**Bulk modulus and elastic constant C11 for a set of crystals of space group Fm-3m**

The table lists the bulk modulus and elastic constant C11 of 14 crystals of space group Fm-3m, calculated with r2SCAN in the unnamed plane-wave code.

<table>
<tr><th>crystal</th><th>bulk modulus (GPa)</th><th>C11 (GPa)</th></tr>
<tr><td>Cs2WCl6</td><td>12.4</td><td>18</td></tr>
<tr><td>Rb2SeBr6</td><td>13.8</td><td>21</td></tr>
<tr><td>K2SeBr6</td><td>15.1</td><td>22</td></tr>
<tr><td>Rb2WCl6</td><td>15.5</td><td>22</td></tr>
<tr><td>Cs2ScInBr6</td><td>17.7</td><td>39</td></tr>
<tr><td>Ca6SiSnN2</td><td>60.1</td><td>101</td></tr>
<tr><td>Ca6SiGeN2</td><td>61.5</td><td>110</td></tr>
<tr><td>Ca6AuSiN2</td><td>60.7</td><td>113</td></tr>
<tr><td>Ca6SiBiN2</td><td>61.0</td><td>122</td></tr>
<tr><td>Sr2MgReO6</td><td>147.2</td><td>239</td></tr>
<tr><td>Ni7Cu</td><td>212.6</td><td>290</td></tr>
<tr><td>MnFePt6</td><td>235.1</td><td>315</td></tr>
<tr><td>BaCaTi2O6</td><td>187.4</td><td>339</td></tr>
<tr><td>KLaZr2O6</td><td>172.0</td><td>348</td></tr>
</table>

Of all crystals in the table, MnFePt6 has the highest bulk modulus, at 235.1 GPa. Cs2WCl6 has the lowest, at 12.4 GPa. A higher bulk modulus usually goes together with a higher elastic constant C11 in this table. Ni7Cu has a higher bulk modulus than KLaZr2O6 (212.6 GPa against 172.0 GPa), but its elastic constant C11 is lower (290 GPa against 348 GPa).